For 13 films that contain aluminium, the electron affinity, ionisation energy and minimum direct gap given here come from PBE+D3(BJ) calculations run in Quantum ESPRESSO. All crystal structures are those relaxed with PBE before the present runs.

| crystal | crystal structure | film | electron affinity (eV) | ionisation energy (eV) | minimum direct gap (eV) |
|---|---|---|---|---|---|
| AlPO4(001) | P2_1 | 9.0 Å | 4.091 | 7.82 | 3.797 |
| Al2O3(0001) | R-3c | 6.6 Å | 1.966 | 6.85 | 4.886 |
| Al4AsP3(11-20) | R3m | 3.9 Å | 3.743 | 5.93 | 2.259 |
| AlGa2P2N(010) | – | 7 Å, P at the surface | 3.793 | 5.53 | 1.818 |
| Al5As3P2(11-20) | R3m | 8.0 Å | 4.254 | 5.49 | 1.479 |
| Al3As2P(11-20) | P3m1 | 8.0 Å | 4.246 | 5.47 | 1.421 |
| AlB2N3(100) | I-4m2 | 8.2 Å | 3.862 | 5.44 | 1.577 |
| AlGaPN(11-20) | P3m1 | 7.0 Å | 3.786 | 5.25 | 1.463 |
| Al2Ga2SbP2N(11-20) | – | 8 Å, N at the surface | 3.949 | 5.24 | 1.309 |
| AlGa2SbPN(010) | – | 7 Å, Sb at the surface | 3.620 | 5.12 | 1.500 |
| AlGaSbP(11-20) | – | 8 Å, Sb at the surface | 3.873 | 5.06 | 1.191 |
| AlCuTe2(110) | I-42d | 10.8 Å | 4.067 | 5.00 | 1.270 |
| Al2Ga2BiSbP2(11-20) | – | 8 Å, Bi at the surface | 3.691 | 4.76 | 1.073 |

The minimum direct gap of Al2O3(0001), 4.886 eV, is the largest minimum direct gap listed, while that of Al2Ga2BiSbP2(11-20), 1.073 eV, is the smallest minimum direct gap. A higher ionisation energy generally goes with a larger minimum direct gap across these crystals. Compare Al3As2P(11-20) with AlGa2SbPN(010): the ionisation energy is 5.47 eV against 5.12 eV, while the minimum direct gap is 1.421 eV against 1.500 eV, so the minimum direct gap of Al3As2P(11-20) is smaller despite its higher ionisation energy. Al5As3P2(11-20) is also an exception: its ionisation energy of 5.49 eV is higher than the 5.44 eV of AlB2N3(100), yet its minimum direct gap of 1.479 eV is smaller than that of AlB2N3(100) (1.577 eV). Averaged over the 6 crystals that contain gallium, the minimum direct gap is 1.392 eV, compared with 2.384 eV for the rest.